Crystals that contain tantalum: calculated maximum zone-centre phonon frequency without LO shift, formation energy and minimum optical phonon frequency

In the table below are the maximum zone-centre phonon frequency without LO shift, formation energy and minimum optical phonon frequency of 8 crystals that contain tantalum. These values were not taken from elsewhere but calculated by us with WC in SIESTA 5.4.2.

| crystal | structure | max. phonon at Γ, no LO shift (cm⁻¹) | formation energy (eV/atom) | min. optical phonon at Γ (cm⁻¹) |
|---|---|---|---|---|
| TaNb2 | cubic Laves | 362.67 | 0.1461 | 128.5 |
| Li2TaSe2 | P-4m2 | 519.87 | -0.4224 | 60.7 |
| TaNbAl6 | Cmmm | 401.80 | -0.3706 | 145.1 |
| Ta2S5 | I4/mmm | 540.85 | -0.5375 | -60.5 |
| Ta4GeC3 | P-43m | 698.26 | 0.1118 | 94.5 |
| ScTaO4 | Cmmm | 817.60 | -3.3936 | 37.8 |
| LuTaO4 | Cmmm | 811.58 | -3.3478 | -75.6 |
| TaMnAlCo | F-43m | 341.95 | -0.3985 | 198.1 |

As the minimum optical phonon frequency becomes higher, the formation energy generally becomes higher as well, though a few crystals may depart from this pattern. Against this trend, TaMnAlCo combines a higher minimum optical phonon frequency than TaNb2 (198.1 cm⁻¹ versus 128.5 cm⁻¹) with a formation energy that is lower (-0.3985 eV/atom versus 0.1461 eV/atom). The formation energy ranges from -3.3936 eV/atom for ScTaO4 up to 0.1461 eV/atom for TaNb2. Negative entries in this table of phonon frequencies should be read as imaginary frequencies. Their presence shows that the structure cannot remain stable in this form.